Using SevenNet-l3i5 as implemented in SevenNet 0.13.0, we computed the volume per atom, elastic constant C12 and Young's modulus of 11 crystals that contain silicon. The table below summarizes these values.

| crystal | structure | volume per atom (Å³) | C12 (GPa) | Young's modulus (GPa) |
|---|---|---|---|---|
| Ni3Si | Cu3Au type | 10.7 | 174 | 210.9 |
| FeCo6RuSi8 | R3 | 11.2 | 152 | 193.8 |
| NiRuSi2 | P4/mmm | 12.1 | 231 | 144.3 |
| Co3WSi4 | R3 | 12.1 | 165 | 174.4 |
| SiPbC2 | R3m | 14.1 | 41 | 180.0 |
| LaCo3Si2 | P6/mmm | 14.6 | 101 | 172.9 |
| ZrHfFe2Si2 | P-62m | 14.7 | 142 | 138.6 |
| Zr3Co3SiGe2 | P-6 | 15.3 | 113 | 154.3 |
| SiSn | NiAs type | 23.1 | 42 | 34.4 |
| SiSn | wurtzite | 28.2 | 32 | 67.5 |
| Si3Pb4C | P3m1 | 28.7 | 40 | 32.8 |

The values of the volume per atom span from 10.7 Å³, found for Ni3Si, to 28.7 Å³, found for Si3Pb4C. Crystals with a larger volume per atom tend to have a lower Young's modulus. The trend does not hold for LaCo3Si2 and NiRuSi2. Although the volume per atom of LaCo3Si2, 14.6 Å³, is larger than that of NiRuSi2, 12.1 Å³, its Young's modulus is higher, at 172.9 GPa against 144.3 GPa.